Crystals of space group Pm and their calculated band gaps

Below are calculated values of the band gaps for 13 crystals of space group Pm, obtained with PBE+rVV10L in VASP. All structures were relaxed with PBE+D3(BJ) before these calculations. The mean atomic mass listed in the table is taken from the formula rather than from the calculations.

| crystal | band gap (eV) | mean atomic mass (u) |
|---|---|---|
| ReWTe4 | 0.0 | 146.7 |
| W3MoTe7S | 0.0 | 131.1 |
| W2Mo2Te7S | 0.0 | 123.7 |
| Bi3SbTe6 | 0.1 | 151.4 |
| Bi2Sb2Te3Se3 | 0.2 | 128.1 |
| Bi3SbTe3Se3 | 0.3 | 136.8 |
| Mo4Te2Se5S | 0.5 | 88.8 |
| MoSeS | 0.7 | 69.0 |
| AlGa3In4Se4S4 | 0.7 | 71.2 |
| WMoSeS3 | 0.7 | 75.8 |
| WSeS | 0.8 | 98.3 |
| Al3GaIn4Se4S4 | 1.0 | 65.9 |
| MgSnO2 | 1.9 | 43.8 |

Averaged over the 7 crystals that contain tellurium, the band gap is 0.2 eV, whereas the remaining crystals average 1.0 eV. As a rule, though not in every case, the crystals with a larger band gap are those with a lower mean atomic mass. A counterexample is Bi3SbTe3Se3, whose band gap (0.3 eV) is larger than that of W2Mo2Te7S (0.0 eV) but whose mean atomic mass (136.8 u) is higher than the value for W2Mo2Te7S (123.7 u). A further case is Bi3SbTe6 compared with W3MoTe7S: the band gap of Bi3SbTe6 is larger (0.1 eV against 0.0 eV), and still its mean atomic mass of 151.4 u is higher than the 131.1 u found for W3MoTe7S.